The following 8 crystals that contain iodine are shown with formation energy, birefringence and density. The calculations used PBE+D3(BJ) and were run in Quantum ESPRESSO 7.5.

| crystal | structure | formation energy (eV/atom) | birefringence, extraordinary less ordinary index | density (g/cm³) |
|---|---|---|---|---|
| BiI3 | R-3 | -0.81 | -0.256 | 5.808 |
| BiI3 | P-31m | -0.79 | -0.333 | 5.799 |
| CdI2 | P6_3mc | -0.88 | -0.163 | 5.708 |
| CdI2 | R-3m | -0.88 | -0.189 | 5.702 |
| BiSbI6 | R3 | -0.74 | -0.293 | 5.500 |
| BiSbI3Cl3 | P3 | -0.87 | -0.425 | 4.714 |
| NaI | rock salt | -1.54 | 0.000 | 3.860 |
| NaI | P6_3/mmc | -1.45 | 0.073 | 3.138 |

NaI (P6_3/mmc) has the highest birefringence in the table, 0.073. BiSbI3Cl3 has the lowest birefringence, -0.425. In general, the higher the formation energy, the lower the birefringence. One exception is BiSbI6 against BiSbI3Cl3. BiSbI6 has the higher formation energy (-0.74 eV/atom against -0.87 eV/atom), but its birefringence is higher: -0.293 against -0.425. For formation energy, CdI2 (P6_3mc) and BiSbI3Cl3 are close, at -0.88 eV/atom and -0.87 eV/atom. For birefringence they are far apart, at -0.163 and -0.425.